Band gaps, calculated with HSE06+D3(BJ) in VASP, for 17 crystals that contain antimony. Values are below. Relaxation was done separately, with PBE. Mean atomic mass here is a formula value, not an output of the runs.

```
crystal	band gap (eV)	mean atomic mass (u)
Cs6BiSb (P4/mmm)	0.9	141
Ba2ZnBiSb (Ima2)	0.7	134
Cs3Sb (Fm-3m)	1.2	130
Ba2ZnSb2 (Ibam)	0.8	117
In3Sb2As (P3m1)	0.0	110
Mg4AgBi2Sb3 (Pm)	0.0	99
GaSb (Immm)	0.0	96
GaSb (I-4m2)	0.0	96
In2SbP (Pmm2)	0.3	96
In3SbAsP (P3m1)	0.0	95
Ga4Sb3As (P3m1)	0.0	90
AlInSbAs (R3m)	0.6	85
AlSb (zinc blende)	1.9	74
AlGa2SbAs2 (P3m1)	0.5	73
Na6BiSb (P-6m2)	0.5	59
Al2SbP (R3m)	1.0	52
B4Sb2AsP (Pm)	1.1	49
```

Mean atomic mass and band gap do not follow each other here in any clear way. Of these crystals, 4 contain aluminium. Their band gaps average 1.0 eV, against 0.4 eV for the others. AlSb and AlGa2SbAs2 barely differ in mean atomic mass (74 u, 73 u). In band gap they are well apart (1.9 eV, 0.5 eV).